Using ABINIT with AM05, we obtained the Fermi velocities of 16 crystals of three elements, listed below. We used structures previously relaxed at the PBE level. Mean atomic masses are taken from the chemical formulas rather than from the calculations.

```
crystal  structure  mean Fermi velocity (×10⁵ m/s)  mean atomic mass (u)
VCo2Sn     Heusler                           1.277                 71.88
Ti2PBr       P-6m2                           2.246                 51.65
TiNbC2       P-6m2                           2.800                 41.20
TiAl2Ag    Heusler                           2.837                 52.43
TiGa2Ag    Heusler                           2.873                 73.80
ZrNbC2       P-6m2                           2.917                 52.04
HfNbC2       P-6m2                           2.982                 73.85
NbSiC2        P3m1                           2.999                 36.25
NbCrC2       P-6m2                           3.005                 42.23
TiCu2Ag    Heusler                           3.261                 70.71
TaNbN2        P3m1                           3.294                 75.47
TaSiC2        P3m1                           3.314                 58.26
Al2CoRu     P4/mmm                           3.700                 53.49
Al2CoMo     P4/mmm                           3.756                 52.21
B2SbN          R3m                           4.203                 39.35
NbRuN2        P3m1                           5.064                 55.50
```

The Fermi velocity does not follow the mean atomic mass in any obvious way here. For the 3 crystals that contain nitrogen, the Fermi velocity averages 4.187 ×10⁵ m/s. The other crystals average 2.921 ×10⁵ m/s. VCo2Sn and TiCu2Ag have nearly the same mean atomic mass (71.88 u and 70.71 u) but clearly different Fermi velocities (1.277 ×10⁵ m/s and 3.261 ×10⁵ m/s).